Calculated mean nearest-neighbour distance and density of crystals that contain bismuth

Below are the mean nearest-neighbour distance and density of 9 crystals that contain bismuth. The values are results of revPBE calculations carried out with Quantum ESPRESSO 7.5. The mean atomic mass given in the table is obtained from the formula, not from the calculations.

| crystal | mean atomic mass (u) | mean nearest-neighbour distance (Å) | density (g/cm³) |
|---|---|---|---|
| BiVO4 (Cmmm) | 54 | 1.968 | 6.73 |
| GaBiO3 (R-3c) | 65 | 2.092 | 8.83 |
| NiBi (NiAs type) | 134 | 2.704 | 10.96 |
| YBi (rock salt) | 149 | 3.185 | 7.65 |
| InBi (P4/nmm) | 162 | 3.172 | 8.48 |
| InBi (NiAs type) | 162 | 3.191 | 8.31 |
| YPtBi (half-Heusler) | 164 | 2.935 | 10.52 |
| LaBi (rock salt) | 174 | 3.350 | 7.68 |
| TlBi2 (P6/mmm) | 207 | 3.378 | 10.32 |

There is a tendency for the mean nearest-neighbour distance to be larger in crystals whose mean atomic mass is higher. The trend is broken by YPtBi and YBi. With 164 u, YPtBi has a higher mean atomic mass than YBi with 149 u, but the mean nearest-neighbour distance of YPtBi (2.935 Å) is smaller than that of YBi (3.185 Å).